### A table of formation energy and mean nearest-neighbour distance for crystals of four elements

Here we look at 19 crystals of four elements. Their formation energy and mean nearest-neighbour distance were calculated with MS-PBEl, using VASP 6.6.1, and are given in the table. The mean atomic mass in the table is not a calculated result, since it follows directly from the formula.

```
crystal      structure  mean atomic mass (u)  formation energy (eV/atom)  mean nearest-neighbour distance (Å)
TaWSi2C4          P3m1                 58.63                      0.1863                               1.9487
AgGeBO4            I-4                 36.47                     −1.4940                               1.6540
TaNbSi2C4         P3m1                 47.26                      0.0457                               1.9652
Cd4GeSn3As8         C2                 92.36                     −0.1104                               2.5884
Nb2Co2SiGe       P-4m2                 67.40                     −0.5869                               2.4306
BaAl2SnO6       P4/mmm                 40.60                     −2.1756                               2.0179
ZrHf2AlN        Cmc2_1                 97.84                     −0.9517                               2.3654
Ba2WMoO6         Fm-3m                 65.04                     −2.3151                               2.1761
AgSnBO4            I-4                 43.06                     −1.3635                               1.6831
AgPbBO4            I-4                 55.70                     −1.0655                               1.6973
WMoSi2Ge2         Cmmm                 80.20                     −0.2114                               2.6236
Hf3TaSiC          Aem2                126.09                     −0.3947                               2.5163
Cd4Ge3SnAs8         C2                 86.60                     −0.0933                               2.5212
CaInAsO         P6_3mc                 61.45                     −1.4226                               2.3142
TiTaSi2C4         P3m1                 41.63                     −0.0584                               1.9457
Zr5HfAl2N2        Amm2                 71.66                     −0.9802                               2.3918
Zr2HfAlN          Cmcm                 80.39                     −0.9685                               2.3853
SrReTeO6          P312                 55.27                     −1.6065                               2.0432
Sc2TaNbO8         Immm                 40.98                     −3.0522                               2.0038
```

In general, the mean nearest-neighbour distance and the mean atomic mass go up together, although not in every case. This does not hold for BaAl2SnO6 and AgPbBO4, though: the mean nearest-neighbour distance of BaAl2SnO6 is larger (2.0179 Å compared with 1.6973 Å), yet its mean atomic mass is lower than that of AgPbBO4 (40.60 u compared with 55.70 u). The same thing happens with WMoSi2Ge2 and ZrHf2AlN. Even though WMoSi2Ge2 has the larger mean nearest-neighbour distance, at 2.6236 Å versus 2.3654 Å, its mean atomic mass is lower: 80.20 u for WMoSi2Ge2 and 97.84 u for ZrHf2AlN. The largest mean nearest-neighbour distance we found belongs to WMoSi2Ge2, at 2.6236 Å. The smallest belongs to AgGeBO4, at 1.6540 Å.

Whether all of these crystals can be made is not something these calculations answer, and a few exist only on paper.